## Calculated surface energy, maximum atomic spin moment and work function of films that contain iron

The table lists the surface energy, maximum atomic spin moment and work function of 9 films that contain iron, all calculated with PBEsol in SIESTA.

```
crystal        crystal structure   film  surface energy (J/m²)  max. spin moment of an atom (μB)  work function (eV)
MgFeF4(010)                 Cmmm  3.4 Å                  0.870                              3.65               3.071
FeNiCu(11-20)               P3m1  5.0 Å                  2.832                              3.02               4.036
Fe3Ni2(110)               I4/mmm  3.5 Å                  3.092                              2.97               4.263
FeCoPd(110)                 I4mm  7.8 Å                  2.427                              3.09               4.528
FeNiPt(11-20)               P3m1  4.0 Å                  2.636                              3.06               4.599
FeCo2Ge(110)             Heusler  6.0 Å                  2.144                              2.99               4.634
GaFe3(111)            Cu3Au type  8.3 Å                  2.383                              2.50               4.730
Fe3Ni(111)            Cu3Au type  6.0 Å                  2.848                              2.70               4.760
FeCoB2(100)               Pmn2_1  9.0 Å                  3.528                              2.11               5.020
```

Among these crystals, FeCoB2(100) has the largest work function, at 5.020 eV, while MgFeF4(010) has the smallest, at 3.071 eV. The maximum atomic spin moment and the work function tend to move in opposite directions: crystals with a larger maximum atomic spin moment mostly show a smaller work function. An exception is FeCoPd(110) against FeNiCu(11-20): FeCoPd(110) has the larger maximum atomic spin moment of the two (3.09 μB against 3.02 μB), yet its work function of 4.528 eV is larger than that of FeNiCu(11-20) (4.036 eV).